## Calculated net spin moment per atom and Fermi velocity for crystals of two elements

Below are 15 crystals of two elements. For each, the net spin moment per atom and Fermi velocity are given. The values come from LAK calculations in VASP. The geometries come from an earlier relaxation with PBEsol.

| crystal | structure | net moment per atom (μB) | mean Fermi velocity (×10⁵ m/s) |
|---|---|---|---|
| VCo2 | CdI2 type | 0.97 | 3.42 |
| FeCo | CsCl type | 2.39 | 7.39 |
| TiAg3 | I4/mmm | 0.23 | 3.92 |
| FeNi3 | Cmmm | 1.29 | 3.92 |
| NbCo2 | CdI2 type | 1.11 | 3.94 |
| Ni3Pt | Cmmm | 0.70 | 4.36 |
| TiAu | CsCl type | 0.56 | 4.08 |
| Ni2Pt | P-3m1 | 0.64 | 3.54 |
| FeO | rock salt | 2.00 | 3.55 |
| HfV | WC type | 0.68 | 2.88 |
| CoNi | CsCl type | 1.35 | 4.06 |
| TbH2 | fluorite | 2.04 | 0.54 |
| CoPt | CsCl type | 1.24 | 5.03 |
| NiCu | CsCl type | 0.18 | 3.32 |
| AlCo3 | P-6m2 | 1.31 | 3.69 |

There is no clear link between the net spin moment per atom and the Fermi velocity in these data. Of all entries, FeCo has the highest Fermi velocity: 7.39 ×10⁵ m/s. At the other end is TbH2, with 0.54 ×10⁵ m/s. For the 3 crystals that contain iron, the Fermi velocity averages 4.95 ×10⁵ m/s. The remaining crystals average 3.56 ×10⁵ m/s.